Below are 11 crystals that contain silicon with their volume per atom and minimum optical phonon frequency. All values were calculated with MACE-MPA-0 using MACE 0.3.16.

| crystal | volume per atom (Å³) | min. optical phonon at Γ (cm⁻¹) |
|---|---|---|
| Zn3SiO5 (P4/nmm) | 11.01 | -145.06 |
| Sc2Si3N4O3 (P-42_1m) | 11.41 | -121.61 |
| MnNi2Si (Heusler) | 11.61 | 187.06 |
| TiNiSi4 (P2/c) | 13.30 | -80.83 |
| CaZrCo4Si4 (C2/m) | 14.20 | 110.81 |
| Nb2CuSi2 (Immm) | 14.32 | 86.96 |
| Si3CO8 (P1) | 14.70 | 95.81 |
| PtIrSi2 (P2_1/m) | 14.87 | 54.13 |
| TiSi2 (fluorite) | 16.58 | 217.73 |
| Zr2SiGe (Pmmm) | 18.74 | 78.25 |
| Si3SnO8 (R3m) | 19.76 | -210.07 |

Knowing the minimum optical phonon frequency of a crystal here doesn't tell you much about its volume per atom. At 19.76 Å³, the volume per atom of Si3SnO8 is the largest volume per atom here. The smallest volume per atom is that of Zn3SiO5, at 11.01 Å³. The table uses negative numbers for imaginary frequencies. If one appears, the structure as shown is not a stable one.